# Density, mean nearest-neighbour distance and formation energy computed for crystals of space group Cmcm

The density, mean nearest-neighbour distance and formation energy given below for 12 crystals of space group Cmcm come from calculations with PBEsol in the unnamed plane-wave code.

```
crystal	density (g/cm³)	mean nearest-neighbour distance (Å)	formation energy (eV/atom)
Th3Tl5	13.0	3.1424	-0.2229
Th3Cd5	10.1	3.0157	-0.0888
V3GeN	6.9	2.0871	-0.8453
ErAu	13.0	2.9577	-0.8988
Th3In5	9.8	3.0732	-0.3942
ThFe2SiC	9.3	2.0731	-0.5820
NiC	7.4	1.6911	0.5498
ThCrSe3	8.0	2.6248	-1.1450
ThGa4Co	9.1	2.5420	-0.5257
CuSeO4	4.8	1.7124	-0.5877
TaGe	12.8	2.5838	-0.1286
ThFeSe3	8.9	2.5465	-1.0790
```

On the whole, crystals with a larger mean nearest-neighbour distance also tend to have a higher density, although the trend is not without exceptions. A counterexample is ThCrSe3, whose mean nearest-neighbour distance (2.6248 Å) is larger than that of ThFe2SiC (2.0731 Å) but whose density (8.0 g/cm³) is lower than the value for ThFe2SiC (9.3 g/cm³). Of all the crystals listed, Th3Tl5 has the largest mean nearest-neighbour distance (3.1424 Å) and NiC the smallest (1.6911 Å).